Using Quantum ESPRESSO 7.5 with LDA, we calculated the densities of states near the Fermi level for 10 crystals of three elements. The table shows what came out. The calculations start from structures that had already been relaxed with PBEsol. We list the mean atomic mass for reference. It is worked out from the formula, not from the calculations.

```
crystal  structure  mean atomic mass (u)  DOS within 0.2 eV of the Fermi level (states/eV per atom)
Ta3W2N5      P-6m2                 98.06                                                       0.37
TiFeO3         R3c                 30.34                                                       0.43
Cr2CuS4       P2/m                 42.25                                                       0.56
Au2GeS3       Imm2                 93.79                                                       0.26
TiTaRu2     P4/mmm                107.74                                                       0.78
Si5SnC4        R3m                 30.72                                                       0.23
In2AsN       P-4m2                 79.64                                                       0.16
ScHfH4        R-3m                 37.91                                                       0.22
NaAuCl2       Amm2                 72.72                                                       0.10
ScZrH4        R-3m                 23.37                                                       0.26
```

The highest density of states near the Fermi level belongs to TiTaRu2 (0.78 states/eV per atom). The lowest density of states near the Fermi level belongs to NaAuCl2 (0.10 states/eV per atom). Sorting by density of states near the Fermi level leaves the mean atomic mass without a clear pattern.